The volume per atom and density of crystals of space group Pnma, as calculated

For 6 crystals of space group Pnma, I calculated the volume per atom and density with MACE-MPA-0 in MACE 0.3.16, and the results are in the table below. The mean atomic mass in the table is not a calculated result. It follows directly from the formula.

| crystal | volume per atom (Å³) | mean atomic mass (u) | density (g/cm³) |
|---|---|---|---|
| Mg2SnS4 | 22.20 | 42 | 3.16 |
| La2O3 | 16.02 | 65 | 6.75 |
| CdSnO3 | 12.55 | 56 | 7.39 |
| Ni2Ge | 11.89 | 63 | 8.84 |
| CaRuO3 | 11.70 | 38 | 5.37 |
| VCdO3 | 11.24 | 42 | 6.25 |

Of all the crystals here, Ni2Ge has the highest density (8.84 g/cm³) and Mg2SnS4 the lowest (3.16 g/cm³). Broadly speaking, a crystal with a higher density also has a higher mean atomic mass, but the pattern is not strict. Compare CdSnO3 with La2O3. The density of CdSnO3 is higher (7.39 g/cm³ against 6.75 g/cm³), and still its mean atomic mass of 56 u is lower than that of La2O3, which is 65 u. It may look odd that La2O3 is less dense than CdSnO3 when its atoms are heavier. They just take up more room, 16.02 Å³ per atom against 12.55 Å³, and density is mass divided by that volume.